### How films with (11-20) faces compare: band gap and surface energy

This table covers 10 films with (11-20) faces. Its columns show the band gap and surface energy. Each value is the result of a calculation with PBEsol, done in VASP.

```
crystal            crystal structure   film  band gap (eV)  surface energy (J/m²)
WMo2N3(11-20)                  P-6m2  7.1 Å            0.0                  2.247
NbVN2(11-20)                    P3m1  4.6 Å            0.0                  1.546
SiGeC(11-20)                    P3m1  8.2 Å            0.0                  1.124
CaAlInO4(11-20)                  R3m  5.1 Å            1.7                  0.851
AlGa2P2N(11-20)                 P3m1  5.5 Å            0.5                  0.787
Al2GaAs2P(11-20)                P3m1  4.0 Å            1.8                  0.668
ZnAlAsSe(11-20)                  R3m  6.0 Å            1.0                  0.646
Ca2IN(11-20)                    R-3m  3.8 Å            1.4                  0.441
Cd2TeS(11-20)                   P3m1  4.3 Å            2.3                  0.217
Cd2SnTeSe2(11-20)               P3m1  4.2 Å            1.9                  0.205
```

There is a clear trend. A higher surface energy tends to come with a smaller band gap. A few crystals may break it. The tendency does not hold for CaAlInO4(11-20) and ZnAlAsSe(11-20). With 0.851 J/m² against 0.646 J/m², CaAlInO4(11-20) has the higher surface energy, but with 1.7 eV against 1.0 eV, its band gap is larger.